Calculations with rev-vdW-DF2 in Quantum ESPRESSO were made for 10 crystals of space group P-3m1 that contain selenium, and the mean nearest-neighbour distance and density obtained from them are listed below. The mean atomic mass was not a result of the calculations. It followed directly from the formula.

| crystal | mean atomic mass (u) | mean nearest-neighbour distance (Å) | density (g/cm³) |
|---|---|---|---|
| Mo3Te2Se4 | 95 | 2.6180 | 7.2 |
| Sb2Se3 | 96 | 2.8457 | 5.7 |
| ReWSe4 | 114 | 2.5342 | 9.3 |
| TiTeSe | 85 | 2.6435 | 5.8 |
| Bi4Sb2Se3 | 146 | 2.9968 | 8.0 |
| W2SeS3 | 90 | 2.4389 | 8.0 |
| GeSb4Se4 | 97 | 2.8488 | 6.0 |
| Hf2TaSe6 | 112 | 2.6483 | 7.8 |
| Bi4P2Se3 | 126 | 2.8759 | 7.7 |
| Bi4As2Se3 | 136 | 2.9165 | 8.0 |

Where the mean atomic mass was higher, the mean nearest-neighbour distance was mostly larger too. One exception was ReWSe4: its mean atomic mass was higher than that of Sb2Se3 (114 u against 96 u), yet its mean nearest-neighbour distance, 2.5342 Å, was smaller than the 2.8457 Å of Sb2Se3. The largest mean nearest-neighbour distance in the table was that of Bi4Sb2Se3, 2.9968 Å, and the smallest was that of W2SeS3, 2.4389 Å.